## The mean nearest-neighbour distance, density and formation energy of selected crystals of space group Imm2 that contain selenium, as calculated

For 7 crystals of space group Imm2 that contain selenium, we report the mean nearest-neighbour distance, density and formation energy as obtained from calculations with PET-MAD-S 1.6+D3(BJ), run in UPET 0.3.1. Unlike the other columns, the mean atomic mass is not calculated in these runs. It is derived from the formula alone.

```
crystal,mean atomic mass (u),mean nearest-neighbour distance (Å),density (g/cm³),formation energy (eV/atom)
MgZn4Se4S,63,2.4229,4.71,-1.017
MgCd4Se4S,82,2.5840,5.04,-0.919
Zn5TeSeS3,63,2.3807,4.86,-0.884
MgHg4Se4S,117,2.6040,7.02,-0.510
Zn2HgTe2Se,111,2.5876,6.53,-0.481
Cd2HgTe2Se,127,2.7447,6.44,-0.459
CdHg4TeSe4,136,2.6819,7.46,-0.315
```

Across the table, crystals with a higher mean atomic mass tend to have a larger mean nearest-neighbour distance as well, although the trend is not strict. One departure from this trend is CdHg4TeSe4: its mean atomic mass of 136 u is higher than that of Cd2HgTe2Se (127 u), yet its mean nearest-neighbour distance, 2.6819 Å, is smaller than the 2.7447 Å of Cd2HgTe2Se. In the series MgZn4Se4S 2.4229 Å, MgCd4Se4S 2.5840 Å, MgHg4Se4S 2.6040 Å, where only one element changes as it moves down its group, the mean nearest-neighbour distance rises at every step.